# Table of band gap on the k-point mesh and net spin moment per atom for crystals of space group Pnma that contain aluminium

For 8 crystals of space group Pnma that contain aluminium, band gap on the k-point mesh and net spin moment per atom were computed using PBE+U in VASP, and the results are collected below. A gap below 0.1 eV counts as zero. No calculation lies behind the mean atomic mass. It is fixed by the composition in the formula.

| crystal | gap on the k-point mesh (eV) | mean atomic mass (u) | net moment per atom (μB) |
|---|---|---|---|
| LiMnAlO4 | 1.78 | 21.8 | 0.429 |
| MnAlGeO4 | 0.26 | 31.2 | 0.000 |
| GdAlO3 | 5.04 | 46.4 | 1.400 |
| GdMgAl2 | 0.00 | 58.9 | 1.924 |
| EuZnAl | 0.00 | 81.4 | 2.420 |
| Eu2AlGe3 | 0.00 | 91.5 | 2.349 |
| GdAlRh | 0.00 | 95.7 | 2.411 |
| GdAlAu | 0.00 | 127.1 | 2.441 |

Crystals with a larger net spin moment per atom mostly have a higher mean atomic mass as well, though not in every case. LiMnAlO4 and MnAlGeO4 go against this: LiMnAlO4 has the larger net spin moment per atom (0.429 μB against 0.000 μB), yet its mean atomic mass is lower, 21.8 u against 31.2 u. Between MnAlGeO4 (0.000 μB) and GdAlAu (2.441 μB) lies the whole spread of net spin moment per atom in this table. Averaged over the 3 crystals that contain oxygen, the net spin moment per atom is 0.610 μB, against 2.309 μB for the rest.